### Tabulated maximum shift of a host atom, defect formation energy and outward shift of the neighbours for point defects in crystals that contain cobalt

Calculated values of the maximum shift of a host atom, defect formation energy and outward shift of the neighbours are given below for 10 point defects in crystals that contain cobalt. They were obtained with PET-OMat-S, using UPET.

| crystal | crystal structure | defect | max. shift of a host atom (Å) | defect formation energy (eV) | mean outward shift of neighbours (Å) |
|---|---|---|---|---|---|
| LiCo2 | P6_3/mmc | Co vacancy (site 1 of 2), cell of 35 atoms | 0.070 | 1.496 | -0.07 |
| CoNi3Si4 | Pm | Ni vacancy (site 2 of 3), cell of 31 atoms | 0.163 | 1.911 | -0.06 |
| Fe3CoB2 | Fmm2 | Fe vacancy (next to 4 B, 4 Co and 7 Fe), cell of 35 atoms | 0.158 | 1.905 | -0.04 |
| Fe3Co2Ni | Cmmm | Co vacancy, cell of 23 atoms | 0.128 | 1.413 | -0.04 |
| Co3NiSi8 | Cmmm | Ni-on-Co antisite (site 1 of 2), cell of 24 atoms | 0.025 | 0.147 | 0.02 |
| LiCoAs | P4/nmm | As-on-Li antisite, cell of 24 atoms | 0.121 | 1.633 | 0.04 |
| CoNi9Pd2 | P4/mmm | Pd-on-Ni antisite (site 2 of 4), cell of 48 atoms | 0.061 | 0.138 | 0.05 |
| CoCuSn2 | P-3m1 | Cu-on-Co antisite, cell of 36 atoms | 0.087 | 0.118 | 0.06 |
| VCoSb | half-Heusler | Co-on-V antisite, cell of 24 atoms | 0.078 | 0.743 | 0.08 |
| CoNi3Si8 | I4/mmm | Si-on-Ni antisite (site 1 of 2), cell of 24 atoms | 0.104 | 3.551 | 0.10 |

The defect formation energy and the maximum shift of a host atom are broadly related in the same sense, a higher defect formation energy usually going with a larger maximum shift of a host atom. Comparison of the Co vacancy in LiCo2 with the Cu-on-Co antisite in CoCuSn2 shows a departure from this pattern. The defect formation energy of the Co vacancy in LiCo2 is higher (1.496 eV compared with 0.118 eV), whereas its maximum shift of a host atom is smaller (0.070 Å compared with 0.087 Å). Of all entries, the defect formation energy of the Si-on-Ni antisite in CoNi3Si8 is the highest, with 3.551 eV. The defect formation energy of the Cu-on-Co antisite in CoCuSn2 is the lowest, with 0.118 eV. All defects are taken to be neutral. Their energies are given for atoms exchanged with the pure elements.